Crystals that contain carbon: elastic constant C44, volume per atom and estimated Vickers hardness

Here are 10 crystals that contain carbon with their elastic constant C44, volume per atom and estimated Vickers hardness. These values come from PBE calculations run in CP2K.

| crystal | structure | C44 (GPa) | volume per atom (Å³) | estimated Vickers hardness (GPa) |
|---|---|---|---|---|
| GeC7 | P-43m | 345.2 | 7.241 | 48 |
| SiC | zinc blende | 246.2 | 10.467 | 29 |
| SnC7 | P-43m | 230.9 | 8.126 | 33 |
| SiSnC2 | I-42d | 170.1 | 13.219 | 20 |
| SiC | wurtzite | 157.3 | 10.473 | 29 |
| SiSn3C4 | P-43m | 132.7 | 14.928 | 16 |
| Si3C | P-4m2 | 114.4 | 14.866 | 13 |
| Ge3C | P-4m2 | 77.5 | 17.758 | 9 |
| Ge3C | R3m | 54.6 | 18.037 | 8 |
| GeSn2C | P3m1 | 31.9 | 23.090 | 5 |

- Of all the entries, GeSn2C has the lowest elastic constant C44 (31.9 GPa), while GeC7 has the highest (345.2 GPa).
- There is a general tendency for the volume per atom to be smaller when the elastic constant C44 is higher, but it is a tendency, not a strict rule.
- For SiC (zinc blende) and SnC7, the elastic constant C44 is 246.2 GPa and 230.9 GPa, and the volume per atom is 10.467 Å³ and 8.126 Å³. Here the crystal with the higher elastic constant C44 has the larger volume per atom, against the tendency.